Below are the elastic constant C44, bulk modulus, longitudinal speed of sound and elastic constant C33 for 12 crystals of space group P-6m2. I computed every value with MACE-MPA-0+D3(BJ) in MACE 0.3.16.

| crystal | C44 (GPa) | bulk modulus (GPa) | longitudinal speed of sound (km/s) | C33 (GPa) |
|---|---|---|---|---|
| Y4As2Se3 | 10.48 | 51.1 | 3.743 | 92.2 |
| Y4As2S3 | 24.53 | 70.3 | 4.866 | 114.9 |
| AlGaIn2Se6 | 25.62 | 68.0 | 4.029 | 116.5 |
| AlGaIn2S6 | 38.98 | 91.4 | 5.664 | 168.9 |
| Lu2GaBiO6 | 52.32 | 155.3 | 4.999 | 185.0 |
| Lu2YGaO6 | 72.88 | 153.1 | 5.609 | 194.2 |
| Lu2GaInO6 | 84.50 | 163.3 | 5.556 | 214.2 |
| Lu2ScGaO6 | 98.24 | 165.9 | 5.960 | 227.3 |
| Sc2GaInO6 | 80.31 | 167.2 | 7.053 | 230.6 |
| Y2GaInO6 | 84.94 | 160.8 | 6.596 | 231.7 |
| Y2ScAlO6 | 97.76 | 157.0 | 7.407 | 239.5 |
| AlGaIn2O6 | 102.51 | 175.7 | 6.762 | 283.7 |

On the whole the bulk modulus goes up with the elastic constant C44, with some exceptions. I note Y2ScAlO6 as an exception. Against Sc2GaInO6, it has the higher elastic constant C44 (97.76 GPa against 80.31 GPa), while its bulk modulus is lower (157.0 GPa against 167.2 GPa).